## Crystals of space group I4/mcm that contain oxygen and their density, formation energy and lattice parameter c

For 8 crystals of space group I4/mcm that contain oxygen we calculated the density, formation energy and lattice parameter c with PBE in SIESTA, and the table collects those values.

```
crystal  density (g/cm³)  formation energy (eV/atom)  c (Å)
LaLuO3             8.029                       -3.39   8.48
LuYO3              7.314                       -3.22   8.28
LuScO3             6.575                       -2.90   8.08
SrSnO3             6.045                       -2.29   8.44
SrZrO3             5.289                       -3.39   8.41
SrTiO3             4.981                       -3.29   7.89
RbO3               2.817                       -0.71   7.67
NaO3               2.303                       -0.62   6.10
```

There's a tendency here. Where the lattice parameter c is larger, the density is usually higher as well. Not every crystal fits, though. SrSnO3 has a lattice parameter c of 8.44 Å against 8.28 Å for LuYO3, but its density, at 6.045 g/cm³, is lower than the 7.314 g/cm³ of LuYO3. Among these crystals, LaLuO3 has the largest lattice parameter c, 8.48 Å, while NaO3 has the smallest, 6.10 Å. So two crystals can match in lattice parameter c and still differ in density: LaLuO3 and SrZrO3 have 8.48 Å and 8.41 Å, but 8.029 g/cm³ and 5.289 g/cm³. With PBE, volumes usually come out slightly larger than measured ones, which makes the densities slightly too low.